For 12 crystals that contain lead, I calculated density, volume per atom and density of states near the Fermi level with PBE+D3 in CP2K 2026.2, and the table collects them. Mean atomic mass in the table comes from the formula, not from the calculations.

```
crystal             density (g/cm³)  volume per atom (Å³)  DOS within 0.2 eV of the Fermi level (states/eV per atom)  mean atomic mass (u)
GeSn2Pb3 (Imm2)               6.876                 37.50                                                      0.211                   155
LiPb (CsCl type)              7.908                 22.48                                                      0.328                   107
Ag2SiPbO4 (Pmmm)              8.302                 12.88                                                      0.206                    64
Cu2SnPbTe4 (I-4)              6.017                 33.23                                                      0.512                   120
SrPb (Cmcm)                   6.651                 36.80                                                      0.450                   147
SiPb3 (P3m1)                  7.336                 36.77                                                      0.341                   162
PbBi (P4/mmm)                10.811                 31.96                                                      0.504                   208
SrCuPbO3 (Imm2)               7.384                 15.23                                                      0.131                    68
LaPb3 (Cu3Au type)           10.520                 30.01                                                      0.625                   190
Al2GePbI2 (P3m1)              5.568                 29.21                                                      0.295                    98
La6ZnPbC2 (P4/mmm)            6.682                 28.08                                                      0.852                   113
Li2SiPbO4 (Pmmm)              6.039                 10.76                                                      0.080                    39
```

Mostly, the crystals with a higher mean atomic mass also show a higher density of states near the Fermi level. Not every crystal follows the trend. For SiPb3 the mean atomic mass is 162 u, higher than the 113 u of La6ZnPbC2, and still its density of states near the Fermi level (0.341 states/eV per atom) is lower than that of La6ZnPbC2 (0.852 states/eV per atom). One more exception concerns GeSn2Pb3 and LiPb. The mean atomic mass is 155 u for GeSn2Pb3 and 107 u for LiPb, so the mean atomic mass of GeSn2Pb3 is higher. Even so, GeSn2Pb3 ends up with a density of states near the Fermi level of 0.211 states/eV per atom, which is lower than the 0.328 states/eV per atom of LiPb. La6ZnPbC2 has the highest density of states near the Fermi level here (0.852 states/eV per atom), and Li2SiPbO4 the lowest (0.080 states/eV per atom).